For 13 point defects in crystals that contain rhodium we calculated the density of states near the Fermi level and change in volume per atom with r2SCAN, using VASP 6.6.1, and the results are collected in the table below.

| crystal | crystal structure | defect | DOS within 0.4 eV of the Fermi level (states/eV per atom) | change in volume (%) |
|---|---|---|---|---|
| Rh3Pb2Se2 | R-3m | Al-doped, cell of 28 atoms | 0.431 | -1.77 |
| Rh | fcc | 3.7% V | 1.208 | -0.27 |
| RhRu7 | P-6m2 | 14.3% Mn | 0.927 | -2.52 |
| Al2CuRh | Pmm2 | Ag-doped, cell of 24 atoms | 0.303 | 1.93 |
| LaRhSi3 | I4mm | 16.7% Ga | 0.307 | 1.68 |
| LaRh3B | Pm-3m | 25% Al | 0.633 | 5.42 |
| BaRh2As2 | I4/mmm | Sr-doped, cell of 25 atoms | 0.655 | -1.18 |
| LaIn5Rh | P4/mmm | Hg-doped, cell of 28 atoms | 0.338 | -0.25 |
| RhRu9 | P-6m2 | 2.78% Pd | 0.880 | 0.19 |
| ThAlRh | P-62m | 16.7% Zn | 0.645 | -0.28 |
| BaRh2 | cubic Laves | Rb-doped, cell of 24 atoms | 1.275 | 0.17 |
| Al6Ni5Rh | P4/mmm | 16.7% Si | 0.335 | -1.29 |
| Cr3Rh | Pm-3n | Au-doped, cell of 32 atoms | 1.323 | 1.09 |

Across this set, knowing the density of states near the Fermi level of a crystal says little about its change in volume per atom. Across the table, the density of states near the Fermi level ranges from 0.303 states/eV per atom for Ag-doped Al2CuRh to 1.323 states/eV per atom for Au-doped Cr3Rh. Averaged over the 3 crystals that contain lanthanum, the density of states near the Fermi level is 0.426 states/eV per atom, whereas the remaining crystals average 0.798 states/eV per atom.